Using SevenNet 0.13.0 at the SevenNet-l3i5 level, I obtained the Poisson's ratio, density and Debye temperature for 8 crystals of space group Ama2, as tabulated below. The mean atomic mass in the table is not a result of the calculations but follows directly from each formula.

```json
[
  {"crystal": "BaTiSnPbO6", "Poisson's ratio": 0.239, "mean atomic mass (u)": 60.71, "density (g/cm³)": 6.439, "elastic Debye temperature (K)": 291},
  {"crystal": "Zn2SiGeAs4", "Poisson's ratio": 0.344, "mean atomic mass (u)": 66.40, "density (g/cm³)": 4.776, "elastic Debye temperature (K)": 242},
  {"crystal": "CdAg2SnS4", "Poisson's ratio": 0.378, "mean atomic mass (u)": 71.89, "density (g/cm³)": 4.699, "elastic Debye temperature (K)": 192},
  {"crystal": "TaNbN2", "Poisson's ratio": 0.263, "mean atomic mass (u)": 75.47, "density (g/cm³)": 11.363, "elastic Debye temperature (K)": 606},
  {"crystal": "ZnCu2GeTe4", "Poisson's ratio": 0.357, "mean atomic mass (u)": 96.94, "density (g/cm³)": 5.683, "elastic Debye temperature (K)": 172},
  {"crystal": "CdCu2SnTe4", "Poisson's ratio": 0.348, "mean atomic mass (u)": 108.58, "density (g/cm³)": 5.823, "elastic Debye temperature (K)": 166},
  {"crystal": "Cu2HgSnTe4", "Poisson's ratio": 0.349, "mean atomic mass (u)": 119.60, "density (g/cm³)": 6.398, "elastic Debye temperature (K)": 157},
  {"crystal": "AuPd2Sn", "Poisson's ratio": 0.437, "mean atomic mass (u)": 132.13, "density (g/cm³)": 12.572, "elastic Debye temperature (K)": 149}
]
```

I observe a tendency for the Poisson's ratio to decrease as the Debye temperature increases, with some exceptions. An exception is found for CdAg2SnS4 and CdCu2SnTe4: the Debye temperature of CdAg2SnS4 is higher (192 K against 166 K), yet its Poisson's ratio is higher (0.378 against 0.348). In terms of Poisson's ratio, AuPd2Sn (0.437) and BaTiSnPbO6 (0.239) mark the two ends of the set.